Results for crystals of two elements: Young's modulus and density

The Young's modulus and density shown here for 18 crystals of two elements come from PBE+D3(BJ) calculations run in CP2K.

```json
[
  {"crystal": "KCl (rock salt)", "Young's modulus (GPa)": 25.7, "density (g/cm³)": 2.0},
  {"crystal": "AlP (zinc blende)", "Young's modulus (GPa)": 123.4, "density (g/cm³)": 2.4},
  {"crystal": "BaCl2 (CdI2 type)", "Young's modulus (GPa)": 15.0, "density (g/cm³)": 3.3},
  {"crystal": "AlAs (wurtzite)", "Young's modulus (GPa)": 100.8, "density (g/cm³)": 3.7},
  {"crystal": "AlAs (Pa-3)", "Young's modulus (GPa)": 109.6, "density (g/cm³)": 4.1},
  {"crystal": "AlN (NiAs type)", "Young's modulus (GPa)": 466.3, "density (g/cm³)": 4.1},
  {"crystal": "Ba3Si2 (P4_32_12)", "Young's modulus (GPa)": 44.7, "density (g/cm³)": 4.7},
  {"crystal": "BiBr3 (C2/m)", "Young's modulus (GPa)": 14.5, "density (g/cm³)": 5.2},
  {"crystal": "Ge3C (P3m1)", "Young's modulus (GPa)": 135.8, "density (g/cm³)": 5.5},
  {"crystal": "SrGa3 (Cu3Au type)", "Young's modulus (GPa)": 72.1, "density (g/cm³)": 5.5},
  {"crystal": "CdS (NiAs type)", "Young's modulus (GPa)": 42.6, "density (g/cm³)": 5.8},
  {"crystal": "Cu2O (Pn-3m)", "Young's modulus (GPa)": 15.2, "density (g/cm³)": 6.1},
  {"crystal": "Ge3Pb (P3m1)", "Young's modulus (GPa)": 64.2, "density (g/cm³)": 6.4},
  {"crystal": "InTe (C2/m)", "Young's modulus (GPa)": 40.7, "density (g/cm³)": 6.5},
  {"crystal": "SnO2 (rutile)", "Young's modulus (GPa)": 196.8, "density (g/cm³)": 6.6},
  {"crystal": "SnC (wurtzite)", "Young's modulus (GPa)": 218.6, "density (g/cm³)": 6.7},
  {"crystal": "ZnAg (CsCl type)", "Young's modulus (GPa)": 80.3, "density (g/cm³)": 9.4},
  {"crystal": "Ag2Bi3 (P-3m1)", "Young's modulus (GPa)": 26.1, "density (g/cm³)": 10.3}
]
```

For this set of crystals, Young's modulus and density vary without any clear connection. Of the crystals in the table, 4 contain aluminium. Their mean Young's modulus is 200.0 GPa, while the remaining ones average 70.9 GPa. Close in Young's modulus (25.7 GPa and 26.1 GPa), KCl and Ag2Bi3 are clearly apart in density (2.0 g/cm³ and 10.3 g/cm³).